### Films that contain lead: electron affinity and ionisation energy

This table covers 12 films that contain lead. Their electron affinity and ionisation energy were calculated with LDA using GPAW. All structures were first relaxed with r2SCAN.

```
crystal            crystal structure    film  electron affinity (eV)  ionisation energy (eV)
PbO2(010)                       Pbcn  14.8 Å                     7.2                   7.310
PbCl2(010)                      Pnma   6.7 Å                     4.9                   7.499
Pb3TeSe2(001)                   Immm  19.8 Å                     4.5                   4.718
PbTe(11-20)                NiAs type   9.0 Å                     3.9                   4.611
PbSe(001)                  rock salt   9.4 Å                     3.9                   4.651
Pb2TeSe(110)                    P4mm   6.3 Å                     3.8                   4.748
Pb2SeS(100)                   P4/nmm   8.5 Å                     3.7                   4.795
RbPb2AsBr2(11-20)              P-6m2   8.6 Å                     3.6                   4.355
PbS(110)                   rock salt   8.3 Å                     3.6                   4.842
MgPbS2(010)                     Pmmn  17.1 Å                     3.5                   4.819
Pb4Te2SeS(010)                  C2/m   4.4 Å                     3.5                   4.854
PbSO3(010)                    P2_1/m  10.6 Å                     3.4                   6.365
```

Of the crystals listed, PbCl2(010) has the highest ionisation energy, 7.499 eV, and RbPb2AsBr2(11-20) the lowest, 4.355 eV. The electron affinity gives little guide to the ionisation energy here.